Here are 7 crystals that contain silver with their Fermi velocity and density of states near the Fermi level, calculated with r2SCAN+SOC using the unnamed plane-wave code. Relaxation of the structures was done earlier, with r2SCAN.

| crystal | structure | mean Fermi velocity (×10⁵ m/s) | DOS within 0.2 eV of the Fermi level (states/eV per atom) |
|---|---|---|---|
| AgAuSn | R3m | 9.181 | 0.31 |
| AgAu3 | I4/mmm | 12.177 | 0.27 |
| Ag2AuSn | P-6m2 | 11.714 | 0.28 |
| Ti2CuAg | P3m1 | 1.973 | 0.74 |
| InAgSn | R3m | 10.511 | 0.43 |
| CuAgSn | R3m | 9.711 | 0.32 |
| GaAgSn | R3m | 10.686 | 0.37 |

In terms of density of states near the Fermi level, the range runs from 0.27 states/eV per atom for AgAu3 up to 0.74 states/eV per atom for Ti2CuAg. On the whole, the density of states near the Fermi level falls as the Fermi velocity rises in this table.

InAgSn doesn't follow this. Its Fermi velocity is higher than that of AgAuSn (10.511 ×10⁵ m/s against 9.181 ×10⁵ m/s), yet its density of states near the Fermi level, 0.43 states/eV per atom, is higher than the 0.31 states/eV per atom of AgAuSn. Taking the 3 crystals that contain gold, the mean density of states near the Fermi level is 0.29 states/eV per atom, against 0.46 states/eV per atom for the rest.